# A table of density and maximum zone-centre phonon frequency without LO shift for crystals that contain lead

For 13 crystals that contain lead, the following table gives the density and maximum zone-centre phonon frequency without LO shift as calculated with PET-OMAD-S in UPET.

| crystal | structure | density (g/cm³) | max. phonon at Γ, no LO shift (cm⁻¹) |
|---|---|---|---|
| Si2PbN4 | P2_1/m | 5.84 | 995.07 |
| K2PbPBr | Cmmm | 3.84 | 214.38 |
| CsPbF3 | cubic perovskite | 5.91 | 181.04 |
| Hg2PbSeS2 | I-4m2 | 7.07 | 231.29 |
| CsAgPb2Br6 | P4/mmm | 4.86 | 178.60 |
| PbHCl | P6_3/mmc | 7.10 | 785.30 |
| TiPbN2 | P4/nmm | 8.42 | 673.47 |
| ZnPbSeS | P3m1 | 5.76 | 296.33 |
| ZnPb2H6 | I4/mmm | 8.20 | 1267.71 |
| CuSn2Pb2 | Ccc2 | 9.47 | 142.21 |
| PbBi | R-3m | 10.55 | 72.42 |
| GePb4TeSe4 | R3m | 8.00 | 160.73 |
| Pb5As3H | P6_3/mcm | 9.79 | 238.26 |

We looked for a connection between the density and the maximum zone-centre phonon frequency without LO shift in these data, but there is no clear one. On average, the maximum zone-centre phonon frequency without LO shift is 763.76 cm⁻¹ for the 3 crystals that contain hydrogen and 314.55 cm⁻¹ for the rest.

With density values of 7.07 g/cm³ and 7.10 g/cm³, Hg2PbSeS2 and PbHCl are hard to tell apart, but their maximum zone-centre phonon frequency without LO shift of 231.29 cm⁻¹ and 785.30 cm⁻¹ sets them clearly apart. No crystal here goes above the maximum zone-centre phonon frequency without LO shift of ZnPb2H6, which is 1267.71 cm⁻¹, or below that of PbBi, which is 72.42 cm⁻¹.